The mean nearest-neighbour distance and formation energy of crystals that contain niobium

The table below lists the mean nearest-neighbour distance and formation energy of 12 crystals that contain niobium. All values were calculated with MS-PBEl in VASP 6.6.1.

```
crystal    structure  mean nearest-neighbour distance (Å)  formation energy (eV/atom)
NbS           I4_1md                               2.5084                       -0.86
Nb2PtSi2        Immm                               2.4793                       -0.74
NbVN2           P3m1                               1.9107                       -0.68
Nb2CuSi2        Immm                               2.4544                       -0.49
NbAl3         I4/mmm                               2.7202                       -0.44
TiNbAl4         Amm2                               2.7300                       -0.40
TaNbAl6       P4/nmm                               2.7206                       -0.38
TaNbAl6       P4/mmm                               2.7207                       -0.38
NbS        rock salt                               2.5156                       -0.35
NbS         P6_3/mmc                               2.4033                       -0.34
NbGaN2          P3m1                               1.9907                       -0.32
TaNbSi2C4       P3m1                               1.9652                        0.05
```

For these crystals, the mean nearest-neighbour distance does not follow the formation energy in any clear way.